The table below lists the defect formation energy, density of states near the Fermi level and maximum shift of a host atom of 14 vanadium vacancies. I calculated all values with r2SCAN in the unnamed plane-wave code.

| crystal | crystal structure | defect | defect formation energy (eV) | DOS within 0.4 eV of the Fermi level (states/eV per atom) | max. shift of a host atom (Å) |
|---|---|---|---|---|---|
| Ta2VB6 | R-3m | V vacancy, cell of 35 atoms | 0.8 | 0.317 | 0.032 |
| ZrVP | Pnma | V vacancy, cell of 23 atoms | 2.0 | 0.483 | 0.065 |
| VSi2 | P6_422 | V vacancy, cell of 26 atoms | 2.0 | 0.400 | 0.112 |
| VNi2 | Immm | V vacancy, cell of 26 atoms | 2.1 | 0.916 | 0.201 |
| TiVSi2Ge2 | F222 | V vacancy, cell of 35 atoms | 2.8 | 0.381 | 0.134 |
| V15Ru | Pm-3m | V vacancy (site 1 of 4), cell of 31 atoms | 2.8 | 1.301 | 0.177 |
| V5Ga2C3 | R-3m | V vacancy (site 3 of 3), cell of 39 atoms | 3.0 | 0.467 | 0.069 |
| VAlCo2 | Heusler | V vacancy, cell of 31 atoms | 3.5 | 0.479 | 0.075 |
| V4W3 | I4/mmm | V vacancy (site 2 of 2), cell of 34 atoms | 3.6 | 1.011 | 0.085 |
| Ta2VN3 | P3 | V vacancy (6-fold site), cell of 35 atoms | 3.6 | 0.212 | 0.097 |
| V3Mo5 | Im-3m | V vacancy, cell of 31 atoms | 3.7 | 0.733 | 0.047 |
| TaNbVN3 | P-6 | V vacancy, cell of 35 atoms | 4.4 | 0.242 | 0.084 |
| TaVC2 | R-3m | V vacancy, cell of 27 atoms | 4.5 | 0.357 | 0.103 |
| Ta3V3B4 | P2/m | V vacancy (6-fold site), cell of 29 atoms | 5.2 | 0.428 | 0.106 |

Of all entries, the V vacancy in VNi2 has the largest maximum shift of a host atom, at 0.201 Å, and the V vacancy in Ta2VB6 the smallest, at 0.032 Å. Among these crystals, knowing the density of states near the Fermi level tells me little about the maximum shift of a host atom. The defect energies are for neutral defects, with atoms exchanged with the pure elements.